Runs with HLE17 in VASP give the band gap and effective electron mass of 6 crystals that contain sulfur shown below. All structures were relaxed with HSE06 before these calculations. The mean atomic mass is not a calculated result. It follows from the formula.

| crystal | band gap (eV) | mean atomic mass (u) | electron mass (mₑ) |
|---|---|---|---|
| InAgS2 (I-42d) | 1.46 | 72 | 0.2 |
| Al2Cu2SeS3 (C2) | 2.57 | 45 | 0.3 |
| Al2Au2SeS3 (C2) | 2.16 | 78 | 0.3 |
| Pt8SeS7 (P1) | 0.31 | 117 | 0.5 |
| ScInAg2S4 (P222_1) | 2.10 | 63 | 0.5 |
| ScInAg2S4 (I-4) | 2.22 | 63 | 1.2 |

Sorted by band gap, the crystals show no clear pattern in effective electron mass. Of all entries, InAgS2 shows the smallest effective electron mass, 0.2 mₑ, and ScInAg2S4 (I-4) the largest effective electron mass, 1.2 mₑ.